**Calculated bulk modulus, mean nearest-neighbour distance and shear modulus for crystals that contain ruthenium**

The table below lists the bulk modulus, mean nearest-neighbour distance and shear modulus of 11 crystals that contain ruthenium, all calculated with PET-OMat-S in UPET 0.3.1.

```
crystal,bulk modulus (GPa),mean nearest-neighbour distance (Å),shear modulus (GPa)
RuSiS4 (Cmmm),103.8,2.31,50
MnRu3Ge4 (R3),147.3,2.46,67
Co8NiRu (P3m1),178.2,2.47,97
Ru2SiGe (Pmn2_1),195.3,2.47,91
Co3Ni2Ru (P3m1),195.1,2.48,97
Al8CoPtRh4Ru2 (I4mm),187.5,2.57,99
FeRu (P4/mmm),118.2,2.58,131
AlCuRu2 (Heusler),200.1,2.58,75
RuW7 (P-4m2),278.2,2.60,109
CoRu4 (R-3m),254.8,2.62,150
Ta2CuRu (P4/mmm),216.4,2.71,32
```

Compare the bulk modulus with the mean nearest-neighbour distance: where one is higher, the other is usually larger too. Ru2SiGe and FeRu go against this. The bulk modulus is higher for Ru2SiGe (195.3 GPa) than for FeRu (118.2 GPa), whereas the mean nearest-neighbour distance of Ru2SiGe, 2.47 Å, is smaller than that of FeRu, 2.58 Å. No crystal in the table exceeds Ta2CuRu in mean nearest-neighbour distance (2.71 Å), and none falls below RuSiS4 (2.31 Å).